## Computed work function and density of states near the Fermi level for films with (001) faces

Calculations with LDA in PySCF 2.15.1 gave the work function and density of states near the Fermi level of 14 films with (001) faces, which are listed in the table. Before these calculations, the structures were relaxed with PBEsol.

```
crystal	crystal structure	film	work function (eV)	DOS within 0.2 eV of the Fermi level (states/eV per atom)
Au5Pd3Pt2(001)	–	12 Å, Pt at the surface	6.0	0.885
HfC(001)	rock salt	9.2 Å	4.8	0.130
Hf2Au(001)	I4/mmm	5.8 Å	4.3	2.079
SnBi(001)	–	10 Å, Sn at the surface	4.4	0.540
PdSe2(001)	Pa-3	12.5 Å	5.0	0.462
Re2Si(001)	I4/mmm	9.5 Å	5.4	0.895
WSi2(001)	I4/mmm	7.8 Å	4.7	0.618
WMo2(001)	–	13 Å, Mo at the surface	5.1	0.753
In(001)	I4/mmm	6.8 Å	4.4	0.545
HfN(001)	rock salt	9.0 Å	2.7	0.420
Mo(001)	–	11 Å, Mo at the surface	3.4	0.904
LaC2(001)	I4/mmm	9.8 Å	4.4	0.363
NbC(001)	rock salt	6.7 Å	4.0	0.394
Ta(001)	bcc	19.7 Å	4.2	0.964
```

The work function and the density of states near the Fermi level showed no evident connection across these crystals. Averaged over the 3 crystals that contain carbon, the density of states near the Fermi level was 0.296 states/eV per atom, against 0.824 states/eV per atom for the rest. Hf2Au(001) had the highest density of states near the Fermi level, at 2.079 states/eV per atom, and HfC(001) the lowest, at 0.130 states/eV per atom.